All values in the table were calculated with PBE+D3(BJ) in GPAW 26.7.0 and give the interlayer binding energy, minimum direct gap, ionisation energy and layer spacing of 9 sheets that contain tellurium.

| crystal | form | binding energy of the two layers (J/m²) | minimum direct gap (eV) | ionisation energy (eV) | layer spacing (Å) |
|---|---|---|---|---|---|
| BiSbTeSe2 | turned 180°, Se over Sb | 0.3886 | 0.6 | 5.3 | 9.8242 |
| InTe | parallel, Te over Te | 0.1758 | 1.3 | 5.2 | 9.6371 |
| MoTe2 | turned 180°, Te over Mo | 0.5965 | 1.1 | 4.7 | 6.8356 |
| GaTe | turned 180°, Te over Ga | 0.3005 | 1.3 | 4.9 | 8.3657 |
| Bi2TeSe2 | parallel, Se over Te | 0.4119 | 0.7 | 5.5 | 9.6916 |
| Bi2Te2S | parallel, Te over Te | 0.2370 | 0.9 | 5.2 | 10.8482 |
| Y2Te2Se | turned 180°, Te over Te | 0.2573 | 1.3 | 5.7 | 10.6627 |
| Bi2Te3 | parallel, Te over a deeper Te | 0.4482 | 0.6 | 5.0 | 10.1596 |
| PtTe2 | turned 180°, Te over Te | 0.2726 | 0.6 | 4.5 | 6.7080 |

- Crystals with a larger layer spacing tend to have a higher ionisation energy.
- Compared with Bi2TeSe2, Bi2Te2S has the larger layer spacing (10.8482 Å against 9.6916 Å), yet its ionisation energy is lower, at 5.2 eV against 5.5 eV.
- Y2Te2Se has the highest ionisation energy in the table (5.7 eV), and PtTe2 has the lowest ionisation energy (4.5 eV).